**Crystals of three elements: shear modulus, bulk modulus, density and Poisson's ratio**

Below are 10 crystals of three elements, each with its shear modulus, bulk modulus, density and Poisson's ratio as calculated with PET-MAD-S 1.6 in UPET 0.3.1.

| crystal | structure | shear modulus (GPa) | bulk modulus (GPa) | density (g/cm³) | Poisson's ratio |
|---|---|---|---|---|---|
| SnPbSe2 | P4/mmm | 24 | 48.33 | 7.04 | 0.2886 |
| SiGeSn2 | C222 | 15 | 64.39 | 6.21 | 0.3892 |
| ZrNbN2 | P4/mmm | 94 | 228.92 | 7.66 | 0.3200 |
| Hg3Te2Se | Imm2 | 12 | 40.51 | 7.72 | 0.3686 |
| TeSO6 | R-3 | 158 | 159.84 | 5.60 | 0.1287 |
| W3S7O2 | Cmmm | 58 | 101.09 | 4.61 | 0.2576 |
| K2AgF4 | I4/mmm | 16 | 44.88 | 3.55 | 0.3438 |
| ZrNb3C4 | Pmmm | 175 | 269.77 | 7.44 | 0.2334 |
| Hg4Te3S | P-4m2 | 11 | 41.63 | 7.65 | 0.3745 |
| CdSiAs2 | I-42d | 34 | 63.84 | 5.03 | 0.2739 |

The Poisson's ratio ranges from 0.1287 for TeSO6 up to 0.3892 for SiGeSn2. Crystals with a higher shear modulus mostly have a lower Poisson's ratio. CdSiAs2 and ZrNbN2 are one counterexample. The shear modulus of ZrNbN2 (94 GPa) is higher than that of CdSiAs2 (34 GPa), but the Poisson's ratio of ZrNbN2 (0.3200) is higher than that of CdSiAs2 (0.2739).